For 8 crystals that contain hafnium, the table reports the band gaps. These are calculated values: GPAW 26.7.0 was used with TASK throughout. The calculations use structures that had first been relaxed with PBE. The mean atomic mass depends only on the formula and is listed for reference, not as a calculated result.

| crystal | mean atomic mass (u) | band gap (eV) |
|---|---|---|
| HfO2 (P4_2/nmc) | 70.2 | 5.999 |
| ZrHfSi2O8 (I-4m2) | 37.8 | 5.971 |
| HfO2 (I4_1/amd) | 70.2 | 5.817 |
| Zr2HfSiO8 (I-4m2) | 43.1 | 5.430 |
| HfSnO4 (Cmmm) | 60.2 | 3.662 |
| Ba2HfTiO6 (Fm-3m) | 59.7 | 3.220 |
| HfTiPb2O6 (Amm2) | 73.7 | 3.162 |
| Zr2HfTiS8 (I-42m) | 55.4 | 1.248 |

There is no clear connection between the mean atomic mass and the band gap among these crystals.